## Transverse speed of sound and bulk modulus of crystals of space group Cm

SevenNet-0 calculations in SevenNet supplied the transverse speed of sound and bulk modulus of the 7 crystals of space group Cm in the following table. The mean atomic mass is not a calculated result. It follows directly from the chemical formula.

```
crystal,mean atomic mass (u),transverse speed of sound (km/s),bulk modulus (GPa)
MgCu3O4,34.87,1.86,116.1
MgCo3O4,33.14,2.35,111.6
Ga2In2SbP3,72.97,2.03,49.0
Hg2SeS,128.05,1.20,44.5
Ga2InSb3,103.26,1.59,37.7
Ge6TeSe5,79.85,1.46,28.5
Zn2PbTe2Se,112.02,1.17,26.5
```

Of the crystals in the table, MgCo3O4 has the highest transverse speed of sound, at 2.35 km/s, and Zn2PbTe2Se the lowest, at 1.17 km/s. The transverse speed of sound and the mean atomic mass broadly run against each other: crystals whose transverse speed of sound is higher mostly have a lower mean atomic mass. An exception is Ga2In2SbP3: its transverse speed of sound is higher than that of MgCu3O4 (2.03 km/s against 1.86 km/s), yet its mean atomic mass is higher (72.97 u against 34.87 u). A mean transverse speed of sound of 1.28 km/s is found for the 3 crystals that contain selenium, and of 1.96 km/s for the rest.